# Crystals of four elements: density, minimum direct gap and volume per atom

This table holds density, minimum direct gap and volume per atom for 13 crystals of four elements. The values come from r2SCAN calculations run in VASP.

| crystal | structure | density (g/cm³) | minimum direct gap (eV) | volume per atom (Å³) |
|---|---|---|---|---|
| AlGa3In2As6 | P3m1 | 5.14 | 0.26 | 24.66 |
| In5CuSe4S4 | Cmm2 | 4.83 | 0.52 | 26.55 |
| Bi4AsIO4 | C2/m | 8.99 | 0.63 | 20.36 |
| Al3Ga2Sb4As | Imm2 | 4.66 | 0.86 | 27.87 |
| Ag6AsPS8 | Pm | 4.77 | 1.05 | 21.96 |
| CsInMoS4 | F-43m | 2.04 | 1.35 | 54.77 |
| Cs2AuSbCl6 | Fm-3m | 4.34 | 1.65 | 30.49 |
| Ba2SrTi3O9 | Cmmm | 5.75 | 2.36 | 12.51 |
| NaAsNF | R3m | 4.22 | 2.42 | 12.89 |
| YScIn2N4 | P2/m | 6.77 | 2.52 | 12.86 |
| LaNbSi2O8 | I-4m2 | 4.85 | 2.75 | 11.86 |
| Sr3ZrHfO7 | I4mm | 6.03 | 4.09 | 14.80 |
| Mg2ZrSiO6 | R3 | 4.43 | 5.34 | 9.90 |

Of all entries, Mg2ZrSiO6 has the largest minimum direct gap (5.34 eV) and AlGa3In2As6 the smallest minimum direct gap (0.26 eV). There is a tendency for the minimum direct gap to be smaller in crystals whose volume per atom is larger. CsInMoS4 and AlGa3In2As6 go against this. The volume per atom is 54.77 Å³ for CsInMoS4 and 24.66 Å³ for AlGa3In2As6, while the minimum direct gap is 1.35 eV for CsInMoS4 and 0.26 eV for AlGa3In2As6, so CsInMoS4 has the larger minimum direct gap despite its larger volume per atom. Of the crystals in the table, 5 contain oxygen. Their mean minimum direct gap is 3.03 eV, and that of the others is 1.33 eV.